# Density, shear modulus and elastic constant C12 computed for crystals of space group I-4m2

Calculations with PET-MAD-S 1.6 in UPET 0.3.1 gave the density, shear modulus and elastic constant C12 of the 10 crystals of space group I-4m2 listed here.

```
crystal     density (g/cm³)  shear modulus (GPa)  C12 (GPa)
Mg3Te2Se                3.6                14.78         21
Mg3Hg2Se5               5.2                16.08         28
ZnCd2Se3                5.5                19.70         28
Zn3Cd2SeS4              4.7                23.00         34
In5As4P                 5.4                24.82         28
GaIn2As3                5.5                30.05         24
VMoC                    7.4                98.00        128
InSi2SbO8               5.4                98.49         59
Y2ScInN4                6.1               112.54         90
ZrHf2TiN4              10.1               134.51         81
```

ZrHf2TiN4 showed the highest density in the table (10.1 g/cm³), while the lowest density, 3.6 g/cm³, was found for Mg3Te2Se. A higher density mostly went together with a higher shear modulus. An exception was ZnCd2Se3: its density of 5.5 g/cm³ was higher than the 5.4 g/cm³ of In5As4P, yet its shear modulus, 19.70 GPa, was lower than that of In5As4P, 24.82 GPa. For ZnCd2Se3 the density came to 5.5 g/cm³ and for InSi2SbO8 to 5.4 g/cm³, almost the same, yet the shear modulus was 19.70 GPa for ZnCd2Se3 and 98.49 GPa for InSi2SbO8. Divided into the 4 crystals that contain selenium and the remaining ones, the table gave mean values of density of 4.8 g/cm³ and 6.7 g/cm³.